For 9 calcium interstitials, the maximum shift of a host atom and defect formation energy were calculated with PET-OMat-S, using UPET, and are listed below.

| crystal | crystal structure | defect | max. shift of a host atom (Å) | defect formation energy (eV) |
|---|---|---|---|---|
| CaI2 | Pnnm | Ca interstitial, cell of 25 atoms | 0.114 | 1.229 |
| Ca2Ge | antifluorite | Ca interstitial, cell of 49 atoms | 0.174 | 1.294 |
| CaGa2P2 | P6_3/mmc | Ca interstitial, cell of 31 atoms | 0.274 | 0.413 |
| CaGe2 | R-3m | Ca interstitial, cell of 25 atoms | 0.300 | 1.725 |
| CaCN2 | R-3m | Ca interstitial, cell of 33 atoms | 0.606 | 2.017 |
| CaCd3 | Cu3Au type | Ca interstitial, cell of 33 atoms | 0.797 | 0.008 |
| SrCa6Pb | P4/mmm | Ca interstitial, cell of 33 atoms | 0.942 | 1.361 |
| Ca2ZnN2 | I4/mmm | Ca interstitial, cell of 26 atoms | 1.064 | 2.841 |
| CaHfAg2Sb4 | P4mm | Ca interstitial, cell of 33 atoms | 2.141 | 0.797 |

In this set, the defect formation energy does not follow the maximum shift of a host atom in any clear way. The maximum shift of a host atom ranges from 0.114 Å for the Ca interstitial in CaI2 to 2.141 Å for the Ca interstitial in CaHfAg2Sb4.

The energies listed are for neutral defects, taking the pure elements as the source and sink of atoms.